Results for point defects in crystals that contain tin: density of states near the Fermi level, maximum shift of a host atom and defect formation energy

The 8 point defects in crystals that contain tin in the table below were calculated with r2SCAN+rVV10 in the unnamed plane-wave code, and for each we give the density of states near the Fermi level, maximum shift of a host atom and defect formation energy.

| crystal | crystal structure | defect | DOS within 0.4 eV of the Fermi level (states/eV per atom) | max. shift of a host atom (Å) | defect formation energy (eV) |
|---|---|---|---|---|---|
| CuPd2Sn | Pmmm | H interstitial, cell of 33 atoms | 0.423 | 0.0 | 0.0 |
| Sn2TeSeS2 | P3m1 | H interstitial, cell of 37 atoms | 0.220 | 0.3 | 0.4 |
| MoSnSe2S2 | P3m1 | Mo vacancy (site 2 of 2), cell of 35 atoms | 0.309 | 0.4 | 4.8 |
| GeSn5C4 | R3m | Sn vacancy (site 5 of 5), cell of 29 atoms | 0.252 | 0.3 | 5.2 |
| Si3Ge4Sn | P3m1 | Sn interstitial, cell of 33 atoms | 0.118 | 1.8 | 2.6 |
| Ni4CuAuSn2 | R-3m | Au-on-Ni antisite (next to 1 Au, 3 Cu, 6 Ni and 4 Sn), cell of 32 atoms | 0.457 | 0.2 | 0.8 |
| LiMg14Sn | Amm2 | Li-on-Mg antisite (site 7 of 7), cell of 32 atoms | 0.353 | 0.0 | −0.2 |
| TaSn2 | I4/mcm | Ta-on-Sn antisite, cell of 24 atoms | 0.455 | 0.2 | 1.2 |

Looking at the density of states near the Fermi level, the largest value belongs to the Au-on-Ni antisite in Ni4CuAuSn2 (0.457 states/eV per atom) and the smallest to the Sn interstitial in Si3Ge4Sn (0.118 states/eV per atom). Broadly, where the density of states near the Fermi level is higher, the maximum shift of a host atom is smaller. One exception is given by the Au-on-Ni antisite in Ni4CuAuSn2 and the H interstitial in CuPd2Sn: the density of states near the Fermi level is higher for the Au-on-Ni antisite in Ni4CuAuSn2 (0.457 states/eV per atom) than for the H interstitial in CuPd2Sn (0.423 states/eV per atom), while the maximum shift of a host atom is larger for the Au-on-Ni antisite in Ni4CuAuSn2 (0.2 Å) than for the H interstitial in CuPd2Sn (0.0 Å). The energies below are for neutral defects, where atoms are exchanged with the pure elements.